### Crystals of space group P3m1: basal-plane phonon-limited hole mobility at 300 K, basal-plane phonon-limited electron mobility at 300 K and effective hole mass

This table holds calculated values of the basal-plane phonon-limited hole mobility at 300 K, basal-plane phonon-limited electron mobility at 300 K and effective hole mass for 7 crystals of space group P3m1, obtained with r2SCAN in VASP. For the mobility, the bands were fitted to HSE06 in VASP, and the electron–phonon couplings come from a GGA in Quantum ESPRESSO.

| crystal | basal-plane phonon-limited hole mobility at 300 K (cm²/(V s)) | basal-plane phonon-limited electron mobility at 300 K (cm²/(V s)) | hole mass (mₑ) |
|---|---|---|---|
| Al2BAs3 | 599.7 | 2003.09 | 0.24 |
| ZnCdTe2 | 184.8 | 1067.89 | 0.26 |
| GaB2SbP2 | 2031.0 | 310.70 | 0.23 |
| AlGaBP3 | 338.9 | 142.13 | 0.29 |
| MgCdSnS3 | 17.4 | 118.86 | 0.57 |
| MgSnPbS3 | 184.9 | 61.17 | 0.24 |
| YAgSe2 | 38.2 | 25.29 | 0.50 |

Crystals with a higher basal-plane phonon-limited hole mobility at 300 K tend to have a smaller effective hole mass, though the relation is not strict. AlGaBP3 and ZnCdTe2 go against this tendency: AlGaBP3 has the higher basal-plane phonon-limited hole mobility at 300 K (338.9 cm²/(V s) against 184.8 cm²/(V s)), yet its effective hole mass is larger (0.29 mₑ against 0.26 mₑ).